Calculated values of the work function and density of states near the Fermi level are reported here for 10 films with (100) faces. All calculations used r2SCAN as implemented in the unnamed plane-wave code. All calculations start from geometries previously relaxed with PBE.

| crystal | crystal structure | film | work function (eV) | DOS within 0.2 eV of the Fermi level (states/eV per atom) |
|---|---|---|---|---|
| W5Mo2(100) | Fmmm | 4.8 Å | 4.2 | 0.89 |
| VO2(100) | – | 9 Å, O at the surface | 6.0 | 0.33 |
| Fe2Co5(100) | – | 8 Å, Fe at the surface | 4.2 | 0.73 |
| FeNi(100) | C2/m | 8.3 Å | 4.9 | 0.93 |
| La2ScTaTe2(100) | – | 9 Å, Ta at the surface | 2.9 | 0.86 |
| Hf4CdPt(100) | – | 12 Å, Hf at the surface | 4.2 | 0.96 |
| TiVCo2Si2(100) | Pmn2_1 | 5.4 Å | 4.7 | 1.00 |
| HfWO4(100) | P-1 | 15.0 Å | 3.4 | 0.22 |
| LaIrSi3(100) | I4mm | 8.6 Å | 4.1 | 0.43 |
| Cu3SbSe4(100) | I-42m | 8.6 Å | 5.2 | 0.67 |

Within this set, the work function shows no consistent dependence on the density of states near the Fermi level.